Calculated maximum gap near the Fermi level and outward shift of the neighbours for arsenic vacancies

The table lists the maximum gap near the Fermi level and outward shift of the neighbours of 9 arsenic vacancies, calculated with PBEsol in VASP 6.6.1.

| crystal | crystal structure | defect | max. gap near the Fermi level (eV) | mean outward shift of neighbours (Å) |
|---|---|---|---|---|
| Ga5As2P3 | R3m | As vacancy (site 1 of 2), cell of 29 atoms | 0.35 | -0.299 |
| Ag3AsS3 | R3c | As vacancy, cell of 27 atoms | 0.92 | -0.330 |
| Al3In4As2P5 | R3m | As vacancy (next to 3 Al and 1 In), cell of 41 atoms | 0.31 | -0.276 |
| Mg3AsP | Pmm2 | As vacancy, cell of 29 atoms | 0.42 | -0.028 |
| As2S3 | – | As vacancy (site 3 of 4), sheet, cell of 19 atoms | 1.06 | -0.584 |
| Al5SbAs4 | I-4m2 | As vacancy (site 2 of 2), cell of 29 atoms | 0.36 | -0.276 |
| GaAlAs2 | Cm | As vacancy (site 6 of 8), cell of 31 atoms | 0.22 | -0.189 |
| BAsO4 | I-4 | As vacancy, cell of 29 atoms | 2.31 | -0.311 |
| Al3In2As5 | Imm2 | As vacancy (next to 4 Al), cell of 29 atoms | 0.25 | -0.173 |

The largest maximum gap near the Fermi level is found for the As vacancy in BAsO4 and the smallest for the As vacancy in GaAlAs2, with 2.31 eV and 0.22 eV. The outward shift of the neighbours mostly falls as the maximum gap near the Fermi level rises across the table. Compared with the As vacancy in Al3In4As2P5, the As vacancy in Mg3AsP has the larger maximum gap near the Fermi level (0.42 eV against 0.31 eV) and still the larger outward shift of the neighbours (-0.028 Å against -0.276 Å). A mean maximum gap near the Fermi level of 0.28 eV holds for the 4 crystals that contain aluminium, and one of 1.01 eV for the others.